Consider the 15 point defects in crystals that contain copper in the table below, whose distance to the site's neighbours and change in volume per atom have been obtained from PBEsol calculations run in VASP.

```
crystal     crystal structure                                            defect  mean distance to neighbours (Å)  change in volume (%)
AlInCu2O4                R-3m                        Ge-doped, cell of 32 atoms                           2.0908                  2.56
Zr2CuSb3                P-4m2                                          16.7% Si                           2.7226                 -1.52
CuS                  P6_3/mmc                                           16.7% N                           2.0419                 -7.80
ZnCuO2                    R3m                                          14.3% In                           2.0721                  2.63
Cu2HgGeS4               I-42m                        Ga-doped, cell of 32 atoms                           2.3358                 -0.73
InCuSe2                  P3m1  11.1% Cd, +1% biaxial strain in the (0001) plane                           2.6591                  0.11
BaSr3Cu2O6                 C2                                          16.7% Li                           2.0720                 -0.10
AlCuO2                 Pna2_1                                            25% Zn                           2.0677                  1.65
Cu                        fcc                                           12.5% V                           2.5583                  4.43
CuI               zinc blende                         S-doped, cell of 32 atoms                           2.1870                 -2.71
Al6Cu2Pt                P-3m1                                          4.17% Si                           2.4569                 -0.51
In2CuAgTe4                I-4                        Ge-doped, cell of 32 atoms                           2.7756                 -0.46
CuInS2                  I-42d                        Sn-doped, cell of 32 atoms                           2.5939                  0.88
GaCuTe2                 I-42d                                            25% Ge                           2.7487                  1.58
In2CuPS2                I-4m2                                            25% As                           2.4856                  2.14
```

No clear connection between the change in volume per atom and the distance to the site's neighbours can be read from these values. The distance to the site's neighbours is largest for Ge-doped In2CuAgTe4, at 2.7756 Å, and smallest for CuS with 16.7% N, at 2.0419 Å. The 4 crystals that contain oxygen have a mean distance to the site's neighbours of 2.0756 Å, while the others average 2.5059 Å.